## Crystals of space group R-3m that contain fluorine: calculated density and mean nearest-neighbour distance

Calculated with PBE in CP2K, the density and mean nearest-neighbour distance of 12 crystals of space group R-3m that contain fluorine are collected in the table below. No calculation is behind the mean atomic mass. It is fixed by the formula.

```
crystal,density (g/cm³),mean atomic mass (u),mean nearest-neighbour distance (Å)
GaCuF4,4.995,35,2.082
BaPbF4,5.955,70,2.629
Cs4PdPtF12,4.380,59,2.260
NaHF2,2.015,15,1.456
SrPbF4,5.817,62,2.561
LiYF4,3.588,29,2.254
AlCuF4,4.185,28,1.996
InCuF4,5.384,42,2.236
LaOF,5.876,58,2.478
Li4PdPtF12,3.511,31,1.975
YOF,5.085,41,2.336
BaMgF4,4.256,40,2.247
```

Of all entries, BaPbF4 has the largest mean nearest-neighbour distance at 2.629 Å, while NaHF2 has the smallest at 1.456 Å. As a general tendency, a larger mean nearest-neighbour distance goes with a higher mean atomic mass in this table. Against the tendency, LiYF4 shows a larger mean nearest-neighbour distance than GaCuF4 (2.254 Å vs. 2.082 Å), while its mean atomic mass is lower (29 u vs. 35 u).

Volumes from PBE tend to be slightly larger than measured ones, which makes the densities slightly too low.